We calculated the volume per atom and effective electron mass of 10 crystals that contain zinc with PBEsol in GPAW. The results are collected in the table below. The column with the mean atomic mass was not calculated. It is obtained from the formula of each crystal.

```
crystal           volume per atom (Å³)  mean atomic mass (u)  electron mass (mₑ)
CaZnHgS3 (P3m1)                   24.8                    67                0.13
ZnCdSeS (R3m)                     23.4                    72                0.10
Zn3TeS2 (I-4m2)                   21.9                    65                0.13
Zn5TeSeS3 (C222)                  21.4                    63                0.13
MgZn2S3 (Imm2)                    20.3                    42                0.20
Mg2ZnCdSO3 (Pm)                   14.8                    38                0.22
Ca3ZnF8 (Cmmm)                    14.6                    28                0.59
K2MgZnF6 (Fm-3m)                  12.9                    28                0.52
Mn3ZnF8 (P-42m)                   11.5                    32                0.47
Mg3ZnO4 (Cmmm)                     9.5                    25                0.30
```

The volume per atom and the mean atomic mass tend to rise together: a larger volume per atom usually goes with a higher mean atomic mass. Ca3ZnF8 and Mn3ZnF8 do not follow this tendency. Ca3ZnF8 has the larger volume per atom (14.6 Å³ against 11.5 Å³), but its mean atomic mass is lower (28 u against 32 u). Split the table in two groups. The 6 crystals that contain sulfur have a mean volume per atom of 21.1 Å³, and all others have a mean of 12.1 Å³.